### Crystals that contain gold and their mean nearest-neighbour distance and c-axis phonon-limited resistivity at 300 K

This table contains 14 crystals that contain gold. Their mean nearest-neighbour distance and c-axis phonon-limited resistivity at 300 K were computed with PBEsol in the unnamed plane-wave code.

\begin{tabular}{lrrr}
\hline
crystal & structure & mean nearest-neighbour distance (Å) & c-axis phonon-limited resistivity at 300 K (μΩ cm) \\
\hline
Y3Zn2Au & P4/mmm & 3.0431 & 83 \\
CoAuSn4 & P4/mmm & 2.7191 & 17 \\
InCuAuSn & P3m1 & 2.6665 & 11 \\
AgAuPd2Sn2 & P-3m1 & 2.7308 & 36 \\
NaAu2 & P6/mmm & 2.7768 & 2 \\
In2Ni2Au & P3m1 & 2.5605 & 20 \\
AuPdSn2 & P-3m1 & 2.7483 & 17 \\
In2Cu2Au & P3m1 & 2.5883 & 11 \\
CdAg2Au & P-3m1 & 2.8887 & 4 \\
BaAu5 & P6/mmm & 2.8868 & 13 \\
AuPt3 & I4/mmm & 2.7944 & 14 \\
CuAuGe2 & P-3m1 & 2.5278 & 21 \\
TaAu3 & P4/mmm & 2.8569 & 16 \\
ScAu2 & I4/mmm & 2.8496 & 11 \\
\hline
\end{tabular}

The c-axis phonon-limited resistivity at 300 K and the mean nearest-neighbour distance vary largely independently of each other in the table. The largest mean nearest-neighbour distance in the table is found for Y3Zn2Au (3.0431 Å), the smallest for CuAuGe2 (2.5278 Å).